Calculated elastic constant C33 and lattice parameter a for crystals of space group I-4m2 that contain sulfur

We calculated elastic constant C33 and lattice parameter a for 6 crystals of space group I-4m2 that contain sulfur with r2SCAN, using the unnamed plane-wave code, and put the results in the table below.

```
crystal    C33 (GPa)  a (Å)
Hg5Se2S3        63.7  4.271
ZnCd2Se2S       76.5  4.149
Mg2Cd3S5        71.7  4.102
MgCd2Se2S       64.8  4.239
Cd5Se2S3        67.8  4.233
Zn5Se2S3        99.3  3.892
```

- The highest elastic constant C33 in the table belongs to Zn5Se2S3, at 99.3 GPa, and the lowest to Hg5Se2S3, at 63.7 GPa.
- Crystals with a larger lattice parameter a mostly have a lower elastic constant C33.
- It doesn't hold for ZnCd2Se2S compared with Mg2Cd3S5. Its lattice parameter a is larger (4.149 Å against 4.102 Å), yet its elastic constant C33, at 76.5 GPa, is higher than that of Mg2Cd3S5, at 71.7 GPa.
- In the series Zn5Se2S3 99.3 GPa, Cd5Se2S3 67.8 GPa, Hg5Se2S3 63.7 GPa, one element moves down its group, and elastic constant C33 decreases every time.